The table lists the Debye temperature, maximum zone-centre phonon frequency without LO shift and elastic constant C13 of 11 crystals that contain magnesium, calculated at the SevenNet-0 level with SevenNet.

\begin{tabular}{lrrrr}
\hline
crystal & structure & elastic Debye temperature (K) & max. phonon at Γ, no LO shift (cm⁻¹) & C13 (GPa) \\
\hline
MgZnCd3Te5 & R3m & 152 & 251.6 & 26.0 \\
Mg2Ni2Sn & P4/mbm & 255 & 263.2 & 72.5 \\
Mg3TeS2 & P3m1 & 274 & 345.6 & 26.5 \\
Mg2Cu3O5 & I-4m2 & 309 & 485.6 & 104.7 \\
MgCd2NiO4 & P3m1 & 273 & 501.5 & 80.6 \\
MgCd2CoO4 & P3m1 & 282 & 528.0 & 80.1 \\
MgZnCd2O4 & P3m1 & 296 & 540.8 & 81.7 \\
MgZnO2 & P3m1 & 474 & 576.0 & 88.6 \\
Mg2Zn3O5 & I-4m2 & 442 & 594.2 & 109.5 \\
MgGeO2 & R-3m & 442 & 647.4 & 107.3 \\
Ba3CaMg2B3O9F3 & R3 & 337 & 1220.1 & 47.3 \\
\hline
\end{tabular}

Crystals with a higher maximum zone-centre phonon frequency without LO shift tend to have a higher Debye temperature. One departure from the trend concerns Ba3CaMg2B3O9F3 and MgZnO2: the maximum zone-centre phonon frequency without LO shift of Ba3CaMg2B3O9F3 is higher (1220.1 cm⁻¹ versus 576.0 cm⁻¹), yet its Debye temperature (337 K) is lower than that of MgZnO2 (474 K). For the 8 entries that contain oxygen, the mean maximum zone-centre phonon frequency without LO shift amounts to 636.7 cm⁻¹, as against 286.8 cm⁻¹ for the rest. The maximum zone-centre phonon frequency without LO shift ranges from 251.6 cm⁻¹ for MgZnCd3Te5 to 1220.1 cm⁻¹ for Ba3CaMg2B3O9F3.